Here are 8 crystals of three elements with their mean nearest-neighbour distance, net spin moment per atom and density. The values come from rVV10 calculations run in VASP.

| crystal | structure | mean nearest-neighbour distance (Å) | net moment per atom (μB) | density (g/cm³) |
|---|---|---|---|---|
| FeH2O2 | P-3m1 | 1.2125 | 0.80 | 3.58 |
| InCo2Ni | I4/mmm | 2.6347 | 0.80 | 9.02 |
| V3Se2S4 | P-3m1 | 2.4068 | 0.24 | 4.32 |
| ReTeSe | P-3m1 | 2.6281 | 0.23 | 8.91 |
| HfVP2 | Imm2 | 2.4922 | 0.15 | 7.48 |
| ReMoSe4 | P-6m2 | 2.5704 | 0.10 | 7.71 |
| Re2TeS3 | P3m1 | 2.4838 | 0.07 | 8.14 |
| MnH2O2 | C2/m | 1.2247 | 0.00 | 3.30 |

The largest mean nearest-neighbour distance here belongs to InCo2Ni, at 2.6347 Å. The smallest mean nearest-neighbour distance belongs to FeH2O2, at 1.2125 Å. As a rule, a larger mean nearest-neighbour distance goes along with a higher density in this table, though it doesn't hold for every pair. One exception is HfVP2 compared with Re2TeS3: the mean nearest-neighbour distance of HfVP2 is larger (2.4922 Å against 2.4838 Å), but its density is lower, at 7.48 g/cm³ against 8.14 g/cm³.